This table brings together 14 crystals of two elements and reports their Poisson's ratio and density, which we compute with CHGNet 0.3.0 in the chgnet package. Unlike the other columns, the mean atomic mass needs no calculation, since the formula fixes it.

| crystal | mean atomic mass (u) | Poisson's ratio | density (g/cm³) |
|---|---|---|---|
| Ta3Mo (P4/mmm) | 160 | 0.434 | 15.05 |
| MnAu (CsCl type) | 126 | 0.428 | 12.50 |
| CdTe (zinc blende) | 120 | 0.458 | 5.46 |
| YIn3 (Cu3Au type) | 108 | 0.449 | 7.15 |
| HgO (rock salt) | 108 | 0.477 | 11.93 |
| WO3 (P4/nmm) | 58 | 0.290 | 6.65 |
| MoSi2 (I4/mmm) | 51 | 0.412 | 6.20 |
| Be5Au (F-43m) | 40 | 0.372 | 6.95 |
| ScP (rock salt) | 38 | 0.351 | 3.32 |
| ZnF2 (Pbcn) | 34 | 0.376 | 4.75 |
| CrN (I4/mmm) | 33 | 0.383 | 6.09 |
| NiF2 (rutile) | 32 | 0.364 | 4.64 |
| MgF2 (Pbcn) | 21 | 0.297 | 3.09 |
| Si3N4 (I-43d) | 20 | 0.267 | 3.41 |

On the whole, the mean atomic mass grows with the Poisson's ratio: where the Poisson's ratio is higher, the mean atomic mass is mostly higher too. CrN and WO3 run against this trend: CrN has the higher Poisson's ratio (0.383 against 0.290), yet its mean atomic mass is lower, 33 u against 58 u. The comparison of HgO with Ta3Mo gives a further counterexample. Here HgO has the higher Poisson's ratio (0.477 against 0.434), and its mean atomic mass nonetheless is lower (108 u against 160 u). Of all entries, HgO shows the highest Poisson's ratio (0.477), while Si3N4 shows the lowest (0.267).